For each of 10 crystals that contain indium, the formation energy, Poisson's ratio and bulk modulus given in the table were obtained from PET-OMat-S calculations carried out with UPET.

| crystal | formation energy (eV/atom) | Poisson's ratio | bulk modulus (GPa) |
|---|---|---|---|
| ZnInSiN3 (Cc) | -0.512 | 0.27 | 157.0 |
| HfInFeCo (F-43m) | -0.177 | 0.26 | 152.9 |
| In2NiCu (C2/m) | -0.105 | 0.32 | 87.1 |
| InNiSn (half-Heusler) | -0.195 | 0.31 | 78.1 |
| In8CoCuPd2 (P422) | -0.169 | 0.38 | 68.4 |
| Al3Ga2InAs5P (Cm) | -0.390 | 0.25 | 63.4 |
| AlGa3InAs5 (R3m) | -0.324 | 0.25 | 57.7 |
| In4Sb2PN (R3m) | 0.128 | 0.41 | 44.7 |
| Ga2In2Sb3As (Pmm2) | -0.137 | 0.27 | 41.7 |
| In3Sn (I4/mmm) | -0.008 | 0.44 | 38.2 |

A positive relation between Poisson's ratio and formation energy is apparent. Crystals whose Poisson's ratio is higher generally have a higher formation energy, though not in every case. An exception is ZnInSiN3. Its Poisson's ratio (0.27) is higher than that of AlGa3InAs5 (0.25), yet its formation energy, -0.512 eV/atom, is lower than the -0.324 eV/atom of AlGa3InAs5.